Below are 14 crystals that contain hydrogen with their Debye temperature, formation energy and Young's modulus. All values are calculated: PET-MAD-S 1.6, run in UPET.

```
crystal     structure  elastic Debye temperature (K)  formation energy (eV/atom)  Young's modulus (GPa)
Sr4H7F          P-43m                         409.56                     -1.0984                   75.4
Ba2HF3            R3m                         296.59                     -3.3345                   69.4
CsRbH2           R-3m                         189.30                     -0.2346                   22.9
Cu2PdH2        I4/mmm                         332.59                      0.0600                  102.6
Sr2ZnH6        I4/mmm                         380.95                     -0.4366                   65.6
Ba2PdH6          Cmce                         291.60                     -0.5552                   56.2
LiH         rock salt                        1160.74                     -0.4468                   91.4
InBH4S          F-43m                         110.51                      0.1507                    5.6
LiAg3Pd2H4       Amm2                         208.48                     -0.0526                   43.6
ScVH2            Pmmm                         524.64                     -0.2217                  121.6
Sr2AsH         P4/mmm                         295.15                     -1.0321                   68.0
BaSbH             R3m                         191.64                     -0.7688                   39.1
TiV2H4         I4_1/a                         533.67                     -0.2660                  128.7
LiGaPdH6        P-31c                         432.74                      0.0551                   74.3
```

Crystals with a higher Debye temperature mostly have a higher Young's modulus too. One exception: LiGaPdH6 has a higher Debye temperature than Cu2PdH2, 432.74 K against 332.59 K, but its Young's modulus is lower, 74.3 GPa against 102.6 GPa. Calculations of this kind do not show whether all of these crystals can be made. Some exist only on paper.